We ran HSE12 in VASP 6.6.1 on 11 crystals that contain oxygen. What came out is the band gaps you see in the table. The geometries here were relaxed with r2SCAN first. These calculations used them as they were. The mean atomic mass isn't a calculated result. It follows straight from the formula.

```
crystal     structure  mean atomic mass (u)  band gap (eV)
SrPt2O6         P-31m                 63.75            0.0
MgBi2O6          Cmmm                 59.81            0.7
Ta2MoO8          Cmm2                 53.26            2.8
MoO2           rutile                 42.65            0.0
Ni4WMo3O16         C2                 40.10            3.5
Nb2MoO8          Cmm2                 37.25            2.9
FeO         rock salt                 35.92            0.0
GeO2             Pbca                 34.88            4.8
V2MoO8           Cmm2                 29.62            2.6
TiO2             Pbca                 26.62            4.4
SiO2             Pbca                 20.03            8.6
```

Here's a series where just one element moves down its group: V2MoO8 2.6 eV, Nb2MoO8 2.9 eV, Ta2MoO8 2.8 eV. The band gap goes up at some steps and down at others. Put the mean atomic mass next to the band gap. Mostly, when one goes up, the other goes down. But look at Ta2MoO8 and FeO. Ta2MoO8 has the higher mean atomic mass, 53.26 u against 35.92 u. Yet its band gap is larger: 2.8 eV against 0.0 eV.